Crystals of two elements and their net spin moments per atom

This page gathers net spin moments per atom for 14 crystals of two elements. None of these numbers are measured. They come from PBE calculations run in FLEUR. We list the mean atomic mass for reference. It is obtained from the formula alone.

| crystal | structure | mean atomic mass (u) | net moment per atom (μB) |
|---|---|---|---|
| FeF2 | P4_2/mnm | 31 | 0.00 |
| GdB6 | Pm-3m | 32 | 0.96 |
| Fe5Si3 | P6_3/mcm | 45 | 0.96 |
| Mn3Al | Fm-3m | 48 | 0.72 |
| MnFe7 | Cmmm | 56 | 2.00 |
| Fe7Co | Cmmm | 56 | 2.21 |
| GaNi3 | Cu3Au type | 61 | 0.20 |
| Co2Mo | cubic Laves | 71 | 0.62 |
| Gd2O3 | P-3m1 | 72 | 2.80 |
| Fe3Pb | Fm-3m | 94 | 1.74 |
| HfCo | CsCl type | 119 | 0.43 |
| CoW7 | Im-3m | 168 | 0.22 |
| PrHg2 | P6/mmm | 181 | 0.89 |
| DyBi | NiAs type | 186 | 2.38 |

The net spin moment per atom ranges from 0.00 μB for FeF2 up to 2.80 μB for Gd2O3. Sorting by net spin moment per atom does not bring any clear order into mean atomic mass for this set.